For 13 point defects in crystals that contain magnesium, we calculated the defect formation energy and outward shift of the neighbours with PBEsol in VASP, and the results are collected below.

```
crystal,crystal structure,defect,defect formation energy (eV),mean outward shift of neighbours (Å)
Mg4TeSe2S,Cm,"S-on-Te antisite, cell of 32 atoms",-1.161,-0.260
MgScGaO4,R3m,"Sc-on-Mg antisite, cell of 28 atoms",-0.405,-0.001
Mg2Si,antifluorite,"Mg-on-Si antisite, cell of 24 atoms",2.572,0.094
Mg4ZrTiO8,C2/m,"Mg vacancy (6-fold site), cell of 27 atoms",8.440,0.200
Sr2MgH6,P-3m1,"Sr vacancy, cell of 26 atoms",5.755,0.213
MgTe,wurtzite,"Te vacancy, cell of 35 atoms",3.423,-0.390
MgZn5O6,R3,"Zn vacancy (site 1 of 3), cell of 23 atoms",5.742,0.205
MgZnO2,P3m1,"Mg vacancy (site 2 of 3), cell of 35 atoms",8.518,0.303
Mg2ZnCuO4,P-6m2,"O vacancy (next to 3 Cu and 2 Mg), cell of 31 atoms",2.733,0.085
LiMgN,Pnma,"Li vacancy, cell of 23 atoms",1.951,-0.082
Li2MgSi,P-43m,"Si-on-Mg antisite (next to 8 Li, 2 Mg and 4 Si), cell of 32 atoms",1.338,-0.056
MgCdSe2,I-42d,"Mg-on-Cd antisite, cell of 32 atoms",-1.313,-0.060
MgZn2O3,P3m1,"Mg vacancy (site 1 of 2), cell of 35 atoms",8.483,0.225
```

A larger outward shift of the neighbours tends to go with a higher defect formation energy, although not in every case. This does not hold for the Sc-on-Mg antisite in MgScGaO4 and the Te vacancy in MgTe. The outward shift of the neighbours of the Sc-on-Mg antisite in MgScGaO4 is larger (-0.001 Å against -0.390 Å), but its defect formation energy of -0.405 eV is lower than the 3.423 eV of the Te vacancy in MgTe. The defect formation energy is highest for the Mg vacancy in MgZnO2 and lowest for the Mg-on-Cd antisite in MgCdSe2, at 8.518 eV and -1.313 eV respectively. The 4 crystals that contain zinc have a mean defect formation energy of 6.369 eV, compared with 2.289 eV for the rest.

The defects carry no charge, and atoms are exchanged with the pure elements when computing their energies.